## Table: gap between filled and empty levels and maximum atomic spin moment of point defects in crystals that contain sulfur

Below are gap between filled and empty levels and maximum atomic spin moment of 13 point defects in crystals that contain sulfur. All values come from r2SCAN calculations run in GPAW.

```
crystal    crystal structure                             defect  gap between filled and empty levels (eV)  max. spin moment of an atom (μB)
Mg3SeS2                 P3m1         Bi-doped, cell of 24 atoms                                     0.000                               0.3
Sn4Se3S5                 R3m         Nb-doped, cell of 24 atoms                                     0.000                               0.6
ZnS              zinc blende         Ga-doped, cell of 32 atoms                                     0.000                               0.2
K2S             antifluorite         Bi-doped, cell of 24 atoms                                     0.000                               0.3
AlGaAg2S4                I-4       Ga vacancy, cell of 31 atoms                                     0.083                               0.2
Al2Hg3S6                  R3         Sn-doped, cell of 33 atoms                                     0.293                               0.2
InS                        –                     12.5% P, sheet                                     0.407                               0.2
Cu2WS4                     –                    6.25% As, sheet                                     0.413                               0.2
GaInS2                     –  Cd-doped, sheet, cell of 36 atoms                                     0.578                               0.1
MnGa2S4                  I-4         Pb-doped, cell of 35 atoms                                     0.604                               4.3
LiHS                  Pmc2_1         Sb-doped, cell of 24 atoms                                     0.656                               0.3
HfSn3S8                 R-3m          P-doped, cell of 48 atoms                                     0.665                               0.3
Pb2SO5                  C2/m                             25% In                                     0.786                               0.3
```

Knowing the maximum atomic spin moment of a crystal here says little about its gap between filled and empty levels.